This table holds band gap, electron affinity and ionisation energy of 13 films with (110) faces. None of it is measured. I calculated everything with PBEsol in VASP.

| crystal | crystal structure | film | band gap (eV) | electron affinity (eV) | ionisation energy (eV) |
|---|---|---|---|---|---|
| Zr3Sn3Se2S10(110) | – | 8 Å, Se at the surface | 0.732 | 5.33 | 6.06 |
| AlGaInSb2P(110) | C222_1 | 5.7 Å | 0.663 | 3.76 | 4.42 |
| SnSeS(110) | I4_1md | 10.6 Å | 0.513 | 5.28 | 5.79 |
| LiZn2AgP2(110) | – | 8 Å, Ag at the surface | 0.396 | 4.05 | 4.44 |
| Sc2GaN3(110) | I4/mmm | 8.8 Å | 1.043 | 2.86 | 3.90 |
| Li3Cu2I5(110) | – | 10 Å, Cu at the surface | 1.532 | 4.20 | 5.73 |
| Cu4SO(110) | P-43m | 6.4 Å | 0.611 | 4.66 | 5.27 |
| Si(110) | Ia-3 | 7.0 Å, H-capped | 0.987 | 3.66 | 4.65 |
| InN(110) | – | 11 Å, In at the surface | 0.427 | 4.86 | 5.29 |
| Sn(110) | diamond | 11.5 Å, H-capped | 0.330 | 4.11 | 4.44 |
| Pb2TeSe(110) | P4mm | 6.3 Å | 0.885 | 3.58 | 4.47 |
| Cs2SnCl6(110) | Fm-3m | 7.3 Å | 2.926 | 4.26 | 7.19 |
| ZnS(110) | zinc blende | 17.0 Å | 2.268 | 3.76 | 6.03 |

Crystals with a larger electron affinity mostly have a higher ionisation energy too. Compare Cu4SO(110) and ZnS(110). The electron affinity of Cu4SO(110) is larger (4.66 eV against 3.76 eV), but its ionisation energy, 5.27 eV, is lower than that of ZnS(110), 6.03 eV. Cs2SnCl6(110) has the highest ionisation energy in the table, 7.19 eV. Sc2GaN3(110) has the lowest, 3.90 eV.